Computed ionisation energy, electron affinity and minimum direct gap for a set of films that contain gallium

The following table holds results for 10 films that contain gallium, namely their ionisation energy, electron affinity and minimum direct gap. These were computed with HSEsol in VASP 6.6.1. The crystal structures used here were relaxed beforehand with PBE.

```
crystal            crystal structure                    film  ionisation energy (eV)  electron affinity (eV)  minimum direct gap (eV)
Ga4InAs5(100)                   Imm2                   6.2 Å                    5.47                   4.549                     1.13
AlGaPN(11-20)                    R3m                   5.3 Å                    5.93                   4.377                     1.70
GaAlAs2(11-20)                   R3m                  10.2 Å                    5.61                   4.215                     1.70
GaInSbAs(010)                   Pmm2                  11.0 Å                    4.85                   4.122                     0.73
GaCuSe2(110)                   I-42d                   8.0 Å                    5.96                   4.000                     1.96
AlGa2As3(100)                  I-4m2                   8.1 Å                    5.60                   3.842                     2.04
GaCuS2(110)                    I-42d                   7.6 Å                    6.22                   3.725                     2.49
GaInSb2(11-20)                   R3m                   4.5 Å                    5.31                   3.719                     1.85
GaIn2SbAs2(11-20)               P3m1                   4.4 Å                    5.49                   3.591                     2.14
Ga4BiSbP2(11-20)                   –  8 Å, Bi at the surface                    5.03                   3.525                     1.67
```

The largest minimum direct gap in the table belongs to GaCuS2(110) (2.49 eV), and the smallest to GaInSbAs(010) (0.73 eV). The ionisation energy mostly follows the minimum direct gap, so that a larger minimum direct gap tends to come with a higher ionisation energy. One exception is GaIn2SbAs2(11-20) compared with AlGaPN(11-20): its minimum direct gap is larger, 2.14 eV against 1.70 eV, but its ionisation energy of 5.49 eV is lower than the 5.93 eV of AlGaPN(11-20). The 4 crystals that contain indium have a mean minimum direct gap of 1.46 eV, against 1.93 eV for the rest.